Using GPAW with revPBE, we computed the mean nearest-neighbour distance and electron affinity of 16 single layers, and the table reports the results.

\begin{tabular}{lrr}
\hline
crystal & mean nearest-neighbour distance (Å) & electron affinity (eV) \\
\hline
ZrSnS4 & 2.58 & 6.2 \\
TiS2 & 2.44 & 5.6 \\
NbBiSe2S2 & 2.53 & 5.1 \\
ZrSe2 & 2.72 & 5.0 \\
HfSe2 & 2.70 & 4.8 \\
Sc2Te2Se & 2.86 & 4.8 \\
Bi2Te2Se & 3.09 & 4.6 \\
Bi2Te3 & 3.14 & 4.5 \\
Sb2Te3 & 3.07 & 4.3 \\
PtSe2 & 2.54 & 4.3 \\
MoSe2 & 2.55 & 3.9 \\
MoTe2 & 2.74 & 3.8 \\
WMoTe4 & 2.74 & 3.7 \\
WTe2 & 2.75 & 3.6 \\
ZnAl2S4 & 2.29 & 3.4 \\
SnTe & 2.94 & 3.3 \\
\hline
\end{tabular}

The mean nearest-neighbour distance ranges from 2.29 Å for ZnAl2S4 to 3.14 Å for Bi2Te3. Within this table, the electron affinity and the mean nearest-neighbour distance show no clear relation.